## Data brief on crystals that contain cadmium: elastic constant C11, shear modulus and density

For 10 crystals that contain cadmium, I give the elastic constant C11, shear modulus and density below. These are calculated values, obtained with SevenNet-l3i5 as implemented in SevenNet.

| crystal | C11 (GPa) | shear modulus (GPa) | density (g/cm³) |
|---|---|---|---|
| MgCd3Se2S2 (R3m) | 73.50 | 16.0 | 4.4 |
| Zn2Cd2SeS3 (P3m1) | 75.54 | 17.3 | 4.6 |
| CdSnAs2 (I-42d) | 64.73 | 16.2 | 5.4 |
| MgZn3Cd2O6 (R3) | 152.23 | 30.8 | 5.4 |
| ZnCd2F6 (P-3m1) | 112.84 | 18.9 | 5.8 |
| Ga2Cd4O7 (P6_3/mmc) | 123.02 | 12.4 | 6.2 |
| CdGeN2 (R3m) | 176.38 | 45.6 | 6.3 |
| Mn3Zn2CdTe6 (P312) | 64.84 | 10.1 | 6.5 |
| BaCd2BiSb (P3m1) | 39.58 | 7.2 | 6.6 |
| CdHg2Te2Se (I-4m2) | 58.47 | 12.3 | 6.8 |

I see a tendency for a higher elastic constant C11 to go with a higher shear modulus. It is not without exceptions. I note an exception in Ga2Cd4O7 and Zn2Cd2SeS3. The elastic constant C11 is 123.02 GPa for Ga2Cd4O7 and 75.54 GPa for Zn2Cd2SeS3, and the shear modulus is 12.4 GPa and 17.3 GPa, so the shear modulus of Ga2Cd4O7 is lower. The highest elastic constant C11 in the table belongs to CdGeN2, at 176.38 GPa, and the lowest to BaCd2BiSb, at 39.58 GPa.